## Point defects in crystals that contain silicon, calculated change in volume per atom and substitution energy

The change in volume per atom and substitution energy given here for 12 point defects in crystals that contain silicon were calculated, with PBEsol as the method and VASP as the code.

```
crystal      crystal structure                                                               defect  change in volume (%)  substitution energy (eV)
WSi2                    I4/mmm  Mo-doped, −0.5% biaxial strain in the (001) plane, cell of 27 atoms                −0.006                     −0.49
Hf2SiAs3                 P-4m2                                            P-doped, cell of 24 atoms                −0.996                     −0.43
SiC                     P6_3mc  N-doped, −1.6% biaxial strain in the (0001) plane, cell of 32 atoms                −0.324                     −0.34
Si5Ge2Sn5                 Pmm2                                           Ga-doped, cell of 24 atoms                 0.482                     −0.14
TiNiSi4                   R-3m                                           Ge-doped, cell of 24 atoms                 0.626                      0.29
HfTi3Be4Si4               P2/m                                            Y-doped, cell of 24 atoms                 4.379                      0.46
VCoNiSi3                   R3m                                           Mn-doped, cell of 24 atoms                 0.052                      0.89
YRu2Si2                 I4/mmm                                           Hf-doped, cell of 25 atoms                −1.561                      0.91
ReSi                     P2_13                                           Cd-doped, cell of 32 atoms                 1.271                      2.45
MgCu2SiS4               Pmn2_1                                           Sb-doped, cell of 32 atoms                 3.244                      2.59
Cr3Si                    Pm-3n                                           Sb-doped, cell of 32 atoms                 2.387                      2.59
Si5GeN8                     Pm                                           Se-doped, cell of 28 atoms                 5.059                      6.01
```

As a rule, the substitution energy tends to be higher where the change in volume per atom is larger. Against the tendency, the substitution energy of Ga-doped Si5Ge2Sn5 is lower than that of Hf-doped YRu2Si2 (−0.14 eV against 0.91 eV), even though Ga-doped Si5Ge2Sn5 has the larger change in volume per atom (0.482 % against −1.561 %). Se-doped Si5GeN8 has the largest change in volume per atom in the table, 5.059 %, and Hf-doped YRu2Si2 the smallest, −1.561 %. The defects are neutral, and their energies are for atoms exchanged with the pure elements.